Below are 9 films that contain titanium. For each one the table gives the mean nearest-neighbour distance and surface energy, as calculated with PET-MAD-S 1.6 in UPET.

| crystal | crystal structure | film | mean nearest-neighbour distance (Å) | surface energy (J/m²) |
|---|---|---|---|---|
| HfTiN2(110) | P4/mmm | 8.7 Å | 2.12 | 1.3 |
| TiZn3(111) | Cu3Au type | 11.1 Å | 2.69 | 1.6 |
| TiTaSi2(100) | Immm | 7.1 Å | 2.57 | 2.1 |
| TiTa(100) | Cmmm | 4.9 Å | 2.72 | 2.3 |
| TiTa3(010) | Cmmm | 4.7 Å | 2.67 | 2.4 |
| HfTiN(100) | Pmn2_1 | 7.8 Å | 2.06 | 2.6 |
| ZrTi4N5(100) | C2/m | 17.5 Å | 2.06 | 2.8 |
| Ti2N(100) | rutile | 9.9 Å | 2.05 | 2.9 |
| Ti3CN2(100) | C2/m | 4.5 Å | 2.06 | 3.8 |

A larger mean nearest-neighbour distance mostly comes with a lower surface energy in this table, though not in every case. Exceptions exist. For TiTa(100), the mean nearest-neighbour distance is 2.72 Å and the surface energy 2.3 J/m², for HfTiN2(110) they are 2.12 Å and 1.3 J/m², so the mean nearest-neighbour distance of TiTa(100) is larger while its surface energy is higher. Of all entries, Ti3CN2(100) has the highest surface energy at 3.8 J/m², and HfTiN2(110) has the lowest surface energy at 1.3 J/m².